# Calculated formation energies of crystals of space group P-62m that contain carbon

For 7 crystals of space group P-62m that contain carbon, the formation energies were calculated with PBEsol, using SIESTA 5.4.2, and are summarised in the table. Unlike the other values, the mean atomic mass was not calculated but taken from the formula.

```
crystal     formation energy (eV/atom)  mean atomic mass (u)
Ni6Si2C                        −0.3775                  46.7
Ga2InAu3C3                      0.6612                  97.9
Ga2InAg3C3                      0.6998                  68.2
Ga2InTl3C3                      0.7975                 100.4
Ga2InHg3C3                      0.6718                  99.1
Ta3V7C6                        −0.3095                  60.7
Ta2NbC3                        −0.2098                  81.8
```

On the whole, the formation energy is higher where the mean atomic mass is higher, although the tendency is not strict. An exception is seen for Ga2InAu3C3 and Ga2InAg3C3: Ga2InAu3C3 has the higher mean atomic mass of the two (97.9 u against 68.2 u), yet its formation energy is lower (0.6612 eV/atom against 0.6998 eV/atom). For Ga2InTl3C3, a formation energy of 0.7975 eV/atom is obtained, the highest in the table. The lowest, −0.3775 eV/atom, is obtained for Ni6Si2C. Among the 4 crystals that contain indium, the formation energy averages 0.7076 eV/atom, against −0.2989 eV/atom among the others. Calculations of this kind do not show whether all of these crystals can be made, and some of them exist only on paper.